The table lists elastic constant C13, longitudinal speed of sound and mean nearest-neighbour distance for 8 crystals that contain cadmium, calculated with PET-OMAD-S in UPET.

```
crystal,C13 (GPa),longitudinal speed of sound (km/s),mean nearest-neighbour distance (Å)
BaCd2As2 (P-3m1),28.65,3.6,2.8401
MgCd2TeS2 (P3m1),34.13,3.9,2.5564
ZnCdO2 (P3m1),92.54,4.9,2.0433
BeCdSi2As4 (I-4),53.07,5.1,2.3434
Be5CdTe3S3 (P3m1),42.29,4.9,2.2454
MgCd3Se2S2 (P3m1),39.10,3.9,2.5418
Mg2BeCd2Te5 (R3m),27.24,3.5,2.6827
ZnCd4Te5 (R3m),27.83,3.2,2.7565
```

As a rule, though not without exceptions, a crystal with a higher elastic constant C13 has a smaller mean nearest-neighbour distance. The comparison between BaCd2As2 and Mg2BeCd2Te5 breaks the pattern. The elastic constant C13 is 28.65 GPa for BaCd2As2 and 27.24 GPa for Mg2BeCd2Te5, but the mean nearest-neighbour distance of BaCd2As2, 2.8401 Å, is larger than the 2.6827 Å found for Mg2BeCd2Te5. Of all entries, BaCd2As2 has the largest mean nearest-neighbour distance at 2.8401 Å, while ZnCdO2 has the smallest at 2.0433 Å.